### Status of the volume per atom and density of states near the Fermi level calculations for crystals of space group Cmmm

In this round I calculated volume per atom and density of states near the Fermi level for 12 crystals of space group Cmmm using VASP with RPBE, and I list the values here. The column of mean atomic mass is derived from the formula of each crystal rather than calculated.

| crystal | volume per atom (Å³) | DOS within 0.2 eV of the Fermi level (states/eV per atom) | mean atomic mass (u) |
|---|---|---|---|
| WMoO4 | 11.4 | 0.320 | 57 |
| VWO4 | 11.1 | 0.400 | 50 |
| HfSi | 18.1 | 0.479 | 103 |
| TiSi | 14.9 | 0.586 | 38 |
| AlMo | 15.6 | 0.597 | 61 |
| TiWO4 | 11.3 | 0.652 | 49 |
| AgW | 17.2 | 0.696 | 146 |
| TaAg | 18.3 | 0.708 | 144 |
| AgMo | 16.9 | 0.740 | 102 |
| HfWO4 | 12.4 | 0.775 | 71 |
| AgRe | 16.5 | 0.787 | 147 |
| ZrHf | 23.2 | 1.681 | 135 |

- Among these results, VWO4 has the smallest volume per atom (11.1 Å³) and ZrHf the largest volume per atom (23.2 Å³).
- On the whole, a higher mean atomic mass is mostly found in the crystals whose volume per atom is larger.
- The trend fails for HfSi and AgRe. HfSi leads in volume per atom, 18.1 Å³ to 16.5 Å³, and yet its mean atomic mass of 103 u is lower than the 147 u of AgRe.
- The same kind of exception appears for TiSi and WMoO4. With 14.9 Å³, the volume per atom of TiSi is larger than the 11.4 Å³ of WMoO4, yet the mean atomic mass of TiSi, 38 u, is lower than that of WMoO4, 57 u.
- Among the crystals that contain oxygen, 4 in all, the volume per atom averages 11.6 Å³, against 17.6 Å³ for the others.